This file covers 9 films with (10-10) faces. Their minimum direct gap, electron affinity and ionisation energy are results of calculations with r2SCAN in VASP 6.6.1, not measured values. The crystal structures were relaxed beforehand with PBEsol.

| crystal | crystal structure | film | minimum direct gap (eV) | electron affinity (eV) | ionisation energy (eV) |
|---|---|---|---|---|---|
| SnC(10-10) | wurtzite | 15.4 Å, H-capped | 1.77 | 2.817 | 4.59 |
| SiC(10-10) | wurtzite | 10.7 Å, H-capped | 3.48 | 2.023 | 5.16 |
| InN(10-10) | wurtzite | 6.1 Å | 0.78 | 4.516 | 5.30 |
| AlAs(10-10) | wurtzite | 10.4 Å | 2.04 | 3.745 | 5.63 |
| MgO(10-10) | wurtzite | 8.6 Å | 3.61 | 2.224 | 5.68 |
| AlN(10-10) | wurtzite | 10.8 Å | 3.26 | 2.699 | 5.86 |
| MgTe(10-10) | wurtzite | 7.9 Å | 3.09 | 3.061 | 6.15 |
| ZnS(10-10) | – | 10 Å, S at the surface | 2.87 | 3.320 | 6.19 |
| BaCl2(10-10) | – | 14 Å, Cl at the surface | 5.24 | 1.940 | 7.18 |

- BaCl2(10-10) shows the largest minimum direct gap in the set, 5.24 eV, while InN(10-10) shows the smallest, 0.78 eV.
- The minimum direct gap and the electron affinity broadly move in opposite directions: where the minimum direct gap is larger, the electron affinity is usually smaller.
- One case that departs from this is ZnS(10-10), whose minimum direct gap of 2.87 eV exceeds the 1.77 eV of SnC(10-10), while its electron affinity of 3.320 eV is larger than the 2.817 eV of SnC(10-10).